We list 7 crystals that contain selenium in the table below. Each row shows the mean nearest-neighbour distance and minimum direct gap of one crystal. These values were computed with HSE06+D3 in VASP.

```
crystal       structure  mean nearest-neighbour distance (Å)  minimum direct gap (eV)
AsSe2                C2                                2.366                     2.16
GaSe              P-6m2                                2.454                     1.91
Hf2TiSe5S          P3m1                                2.594                     0.83
Sb2Se3             Pnma                                2.623                     1.46
P2Te2Se            R-3m                                2.674                     0.77
Sc2Sb2Te3Se3         Pm                                2.708                     0.76
Bi4Sb2Se3         P-3m1                                2.957                     0.88
```

Where the mean nearest-neighbour distance is larger, the minimum direct gap is usually smaller. Bi4Sb2Se3 and P2Te2Se go against this tendency. The mean nearest-neighbour distance of Bi4Sb2Se3 is larger, at 2.957 Å against 2.674 Å. Yet its minimum direct gap is larger, at 0.88 eV against 0.77 eV. The minimum direct gap ranges from 0.76 eV for Sc2Sb2Te3Se3 to 2.16 eV for AsSe2.